This table collects formation energy, density, mean nearest-neighbour distance and band gap for 17 crystals that contain nitrogen, each calculated with PBEsol+D3 in SIESTA 5.4.2.

```
crystal             formation energy (eV/atom)  density (g/cm³)  mean nearest-neighbour distance (Å)  band gap (eV)
Sn3N4 (P6_3/m)                            0.11             5.80                                2.045            0.0
In2PN (Cm)                               −0.05             5.68                                2.279            0.0
In6PN5 (Cm)                              −0.13             6.46                                2.188            0.0
Ga3P2N (Cc)                              −0.43             4.71                                2.099            1.1
AlGa3In2N6 (P31m)                        −0.72             6.10                                1.950            1.3
SnH5CBr3N2 (Amm2)                        −0.74             3.40                                1.619            0.6
MgGeN2 (R-3m)                            −0.75             5.46                                2.085            2.2
Si2SnN4 (P2_1/m)                         −0.83             4.41                                1.778            2.2
Al2PN (Cm)                               −0.84             2.79                                2.031            0.3
Ca2MgHgI2N2 (Cmm2)                       −0.94             4.86                                2.332            0.8
Ca2MgCdI2N2 (Cmm2)                       −0.95             4.12                                2.338            0.6
SiBPN4 (R3)                              −1.10             2.51                                1.503            4.0
La2AsN (P4/mmm)                          −1.23             6.51                                2.856            0.0
Si3N4 (I-43d)                            −1.36             3.46                                1.748            3.9
Si3N4 (P6_3/m)                           −1.42             3.18                                1.737            4.0
Al5InN6 (P31m)                           −1.43             4.14                                1.906            3.2
Si2N2O (Cmc2_1)                          −1.83             2.85                                1.677            5.3
```

La2AsN and SiBPN4 mark the two ends of the range in mean nearest-neighbour distance, with 2.856 Å and 1.503 Å. Crystals with a larger mean nearest-neighbour distance mostly have a smaller band gap. The trend does not hold for MgGeN2 and SnH5CBr3N2. Although the mean nearest-neighbour distance of MgGeN2 is larger (2.085 Å versus 1.619 Å), its band gap is larger (2.2 eV versus 0.6 eV). Ca2MgHgI2N2 and Sn3N4 are another exception. Ca2MgHgI2N2 has the larger mean nearest-neighbour distance (2.332 Å against 2.045 Å), yet its band gap is larger, at 0.8 eV compared with 0.0 eV. Sn3N4 and MgGeN2 have nearly the same mean nearest-neighbour distance, 2.045 Å and 2.085 Å, but clearly different band gaps, 0.0 eV and 2.2 eV.

As is usual for PBEsol+D3, the calculated band gaps are likely smaller than measured ones.